### Crystals of three elements, transverse speed of sound, shear modulus, Poisson's ratio and mean nearest-neighbour distance from calculation

For 6 crystals of three elements, transverse speed of sound, shear modulus, Poisson's ratio and mean nearest-neighbour distance were computed at the vdW-DF-cx level using SIESTA and are summarized in the table.

```
crystal   structure  transverse speed of sound (km/s)  shear modulus (GPa)  Poisson's ratio  mean nearest-neighbour distance (Å)
ScInN2         R-3m                             4.127                  110            0.257                               2.2736
NaLi2As     Heusler                             2.884                   23            0.207                               2.8057
Li4H3I        Pm-3m                             3.073                   19            0.177                               2.5442
CsRb3Cl4      Im-3m                             1.980                   14            0.253                               3.3899
In2CdTe4        I-4                             1.489                   13            0.293                               2.8305
CsCdSb       P4/nmm                             1.404                   11            0.278                               3.2390
```

- The mean nearest-neighbour distance of CsRb3Cl4, 3.3899 Å, is the maximum of the set. The minimum, 2.2736 Å, belongs to ScInN2.
- Crystals with a higher transverse speed of sound tend to have a smaller mean nearest-neighbour distance.
- Compared with In2CdTe4, CsRb3Cl4 has a higher transverse speed of sound (1.980 km/s against 1.489 km/s), while its mean nearest-neighbour distance is larger (3.3899 Å against 2.8305 Å).